Survey of point defects in crystals that contain vanadium with respect to maximum atomic spin moment and gap between filled and empty levels

Calculations with HSE06 in the unnamed plane-wave code were carried out for 6 point defects in crystals that contain vanadium. The table gives the resulting maximum atomic spin moment and gap between filled and empty levels. The atomic positions and cell parameters were fixed at the result of a preceding relaxation with PBEsol.

| crystal | crystal structure | defect | max. spin moment of an atom (μB) | gap between filled and empty levels (eV) |
|---|---|---|---|---|
| V2Mn2O7 | C2/m | O vacancy (3-fold site), cell of 32 atoms | 4.000 | 0.2 |
| Hf2TiVO8 | Pm | F-doped, cell of 24 atoms | 1.341 | 1.6 |
| ScV2AgO7 | C2 | O vacancy (site 3 of 4), cell of 32 atoms | 0.757 | 1.6 |
| MgV2O6 | C2/m | P-doped, cell of 54 atoms | 0.748 | 2.0 |
| Na3VO4 | I-42m | Sn-doped, +2.4% biaxial strain in the (001) plane, cell of 32 atoms | 0.226 | 0.5 |
| Lu2NbVO8 | I-4 | Eu-doped, cell of 24 atoms | 5.895 | 3.5 |

At the two ends of the range in maximum atomic spin moment are Sn-doped Na3VO4, with 0.226 μB, and Eu-doped Lu2NbVO8, with 5.895 μB. The maximum atomic spin moment and the gap between filled and empty levels do not appear to be related in any systematic way here.